All 14 crystals that contain mercury in the table were run through CP2K with LDA to obtain their density and mean nearest-neighbour distance.

| crystal | density (g/cm³) | mean nearest-neighbour distance (Å) |
|---|---|---|
| ZrHgS3 (R-3c) | 5.98 | 2.469 |
| Cd4HgSe5 (P6_3mc) | 6.27 | 2.618 |
| Zn2CdHgSe4 (Pm) | 6.38 | 2.472 |
| MgZnHg6Se2S6 (Cm) | 6.98 | 2.451 |
| HgCdSe2 (Cm) | 7.02 | 2.620 |
| CdHgTeSe (Pmm2) | 7.02 | 2.679 |
| ZnHgSe2 (Cm) | 7.10 | 2.477 |
| Hg5TeS4 (I-4m2) | 7.90 | 2.560 |
| Hg2SeS (P-4m2) | 8.05 | 2.559 |
| Zn3CdHg2O6 (Cm) | 8.15 | 2.017 |
| HgCdTe2 (R-3m) | 8.83 | 2.982 |
| HgGeO3 (R32) | 9.39 | 1.968 |
| LaAlHg2 (Heusler) | 10.16 | 3.110 |
| HgO (P3_221) | 11.69 | 2.049 |

No clear relation between density and mean nearest-neighbour distance shows up in this table.